We used UPET with PET-OMat-S to calculate the shear modulus and density of 8 crystals that contain germanium. The table shows the values.

```
crystal      structure  shear modulus (GPa)  density (g/cm³)
Pd6Pt2SiGe7         Cm                45.88            9.835
Mn3Ge            Pm-3n                86.08            8.409
ZrTiSi3Ge           C2                87.19            5.120
Si3GeSn2            Cm                38.25            4.242
V2Co4Si3Ge        Amm2                47.82            6.413
Si5Ge2PbC4        Pmm2                70.60            5.035
AuPtGe2Sn6          P1                18.98            8.647
Zn2SiGeN4           Pc               104.54            5.354
```

We find no clear link between the shear modulus and the density here.